**Crystals that contain sodium: computed c-axis lattice thermal conductivity at 300 K and volume per atom**

Calculations with r2SCAN, carried out in VASP 6.6.1, give the c-axis lattice thermal conductivity at 300 K and volume per atom of the 7 crystals that contain sodium listed below. The mean atomic mass in the table is not a result of the calculations but follows from the formula.

| crystal | structure | c-axis lattice thermal conductivity at 300 K (W/(m K)) | volume per atom (Å³) | mean atomic mass (u) |
|---|---|---|---|---|
| NaLi2LaBi2 | P-3m1 | 2.45 | 25.90 | 98.96 |
| Na6SeS2 | I4/mmm | 2.94 | 23.87 | 31.23 |
| NaBeSb | P6_3/mmc | 1.49 | 23.15 | 51.25 |
| NaBeAs | P6_3/mmc | 3.16 | 18.56 | 35.64 |
| NaZnP | P4/nmm | 2.10 | 18.50 | 39.78 |
| NaBeP | P6_3/mmc | 5.57 | 16.98 | 20.99 |
| Na2CO3 | P6_3/mcm | 5.85 | 10.66 | 17.66 |

- Among these crystals, the highest c-axis lattice thermal conductivity at 300 K belongs to Na2CO3 (5.85 W/(m K)) and the lowest c-axis lattice thermal conductivity at 300 K to NaBeSb (1.49 W/(m K)).
- In most cases, a crystal with a higher mean atomic mass has a lower c-axis lattice thermal conductivity at 300 K.
- NaLi2LaBi2 and NaBeSb run against this tendency: the mean atomic mass of NaLi2LaBi2 is higher (98.96 u against 51.25 u), yet its c-axis lattice thermal conductivity at 300 K is higher (2.45 W/(m K) against 1.49 W/(m K)).
- Each step of the series NaBeP 5.57 W/(m K), NaBeAs 3.16 W/(m K), NaBeSb 1.49 W/(m K), in which one element is exchanged for the next heavier member of its group, brings a drop in c-axis lattice thermal conductivity at 300 K.